**Minimum direct gaps of crystals of three elements**

For 7 crystals of three elements, minimum direct gaps were calculated with optB86b-vdW, using VASP. All geometries come from an earlier relaxation with PBE+D3(BJ). Unlike the other columns, mean atomic mass needs no calculation beyond the formula.

| crystal | minimum direct gap (eV) | mean atomic mass (u) |
|---|---|---|
| Ga8Se7S (P3m1) | 0.723 | 71.42 |
| Al4Se3S (P3m1) | 2.215 | 47.11 |
| Al8Se7S (P3m1) | 2.118 | 50.04 |
| Ga4Se3S (P3m1) | 0.829 | 68.48 |
| In4Se3S (P3m1) | 0.319 | 91.03 |
| MgSn2O3 (Cmm2) | 1.370 | 51.62 |
| LiScS2 (P3m1) | 1.448 | 29.00 |

The mean atomic mass and the minimum direct gap tend to move in opposite directions: a higher mean atomic mass mostly comes with a smaller minimum direct gap. The trend fails for Al4Se3S against LiScS2. Mean atomic mass: 47.11 u and 29.00 u. Minimum direct gap: 2.215 eV and 1.448 eV. So Al4Se3S has the higher mean atomic mass, yet its minimum direct gap is larger. Of all crystals here, Al4Se3S has the largest minimum direct gap and In4Se3S the smallest. Al4Se3S 2.215 eV, Ga4Se3S 0.829 eV, In4Se3S 0.319 eV: only one element changes, down the group, and the minimum direct gap drops with each step.